Calculated outward shift of the neighbours and maximum shift of a host atom of zirconium vacancies

The following table gives the calculated outward shift of the neighbours and maximum shift of a host atom for each of 10 zirconium vacancies. All values were obtained with PET-OMAD-S in UPET.

| crystal | crystal structure | defect | mean outward shift of neighbours (Å) | max. shift of a host atom (Å) |
|---|---|---|---|---|
| ZrAs2 | Pnma | Zr vacancy, cell of 23 atoms | -0.02 | 0.184 |
| ZrAl2 | P6_3/mmc | Zr vacancy, cell of 35 atoms | 0.00 | 0.091 |
| Zr | P6/mmm | Zr vacancy (14-fold site), cell of 35 atoms | 0.01 | 0.025 |
| Zr2HfTiN4 | P4/mmm | Zr vacancy, cell of 31 atoms | 0.03 | 0.091 |
| ZrTaC2 | R-3m | Zr vacancy, cell of 27 atoms | 0.04 | 0.074 |
| Zr3Ta3Al2C4 | P-3m1 | Zr vacancy (6-fold site), cell of 35 atoms | 0.06 | 0.092 |
| Zr3NbC4 | R-3m | Zr vacancy (site 2 of 2), cell of 31 atoms | 0.08 | 0.076 |
| Zr7HfN8 | C2/m | Zr vacancy (site 3 of 4), cell of 31 atoms | 0.08 | 0.117 |
| ZrHfN2 | P-6m2 | Zr vacancy, cell of 35 atoms | 0.10 | 0.107 |
| ZrN | NiAs type | Zr vacancy, cell of 35 atoms | 0.12 | 0.125 |

No clear tendency links the maximum shift of a host atom with the outward shift of the neighbours in this set of crystals. The crystals the Zr vacancy in ZrAl2 and the Zr vacancy in Zr3Ta3Al2C4 have nearly the same maximum shift of a host atom (0.091 Å and 0.092 Å) but clearly different outward shifts of the neighbours (0.00 Å and 0.06 Å).